### Films with (100) faces and their calculated mean nearest-neighbour distance, electron affinity and band gap

We list 10 films with (100) faces in the table below. Each row shows the mean nearest-neighbour distance, electron affinity and band gap of one crystal. These values were computed with r2SCAN in the unnamed plane-wave code.

```
crystal,crystal structure,film,mean nearest-neighbour distance (Å),electron affinity (eV),band gap (eV)
Al2O3(100),C2/m,11.6 Å,1.78,1.94,5.3
ScTaO4(100),Cmmm,13.3 Å,1.92,5.69,1.3
ZrTiO4(100),–,"10 Å, O at the surface",1.93,3.86,2.8
MgFeF4(100),Cmmm,6.7 Å,1.96,4.40,1.0
Mg2InCuS4(100),I-42m,5.6 Å,2.39,3.73,1.2
Zn4BeTe2Se3(100),Imm2,8.1 Å,2.40,3.34,2.2
Mg2Zn2HgSe5(100),I-4m2,4.1 Å,2.44,3.57,2.2
ZnHgSe2(100),Pna2_1,14.3 Å,2.47,4.68,1.1
Al2CuAgTe4(100),I-42m,6.1 Å,2.53,4.39,0.9
Ag2HgSiTe4(100),I-42m,15.7 Å,2.61,4.81,0.8
```

Among these crystals, the band gap is largest for Al2O3(100) (5.3 eV). It is smallest for Ag2HgSiTe4(100) (0.8 eV). As a rule, a larger band gap goes with a smaller mean nearest-neighbour distance in this table. Mg2Zn2HgSe5(100) and MgFeF4(100) form an exception. Mg2Zn2HgSe5(100) has the larger band gap of the two, with 2.2 eV against 1.0 eV. Its mean nearest-neighbour distance, however, is larger, with 2.44 Å against 1.96 Å.